This table lists the minimum optical phonon frequency, effective electron mass and elastic constant C12 of 7 crystals that contain silver. All values were calculated with LDA in SIESTA.

```
crystal,structure,min. optical phonon at Γ (cm⁻¹),electron mass (mₑ),C12 (GPa)
LiAgCl2,R-3m,99.2,0.4,31.71
AgPO3,R-3,98.0,0.4,141.14
YAgO2,R-3m,87.4,0.6,68.29
LiAl2AgSe4,I-4,43.3,0.2,43.36
CaAg2GeO4,I-42m,29.5,0.2,109.15
AgGaS2,I-42d,27.8,0.1,72.60
AlCd2AgSe4,I-42m,26.4,0.1,59.35
```

In this table, the minimum optical phonon frequency and the elastic constant C12 show no clear relation. Among the crystals that contain oxygen, 3 in all, the mean elastic constant C12 is 106.19 GPa. Among the others it is 51.75 GPa.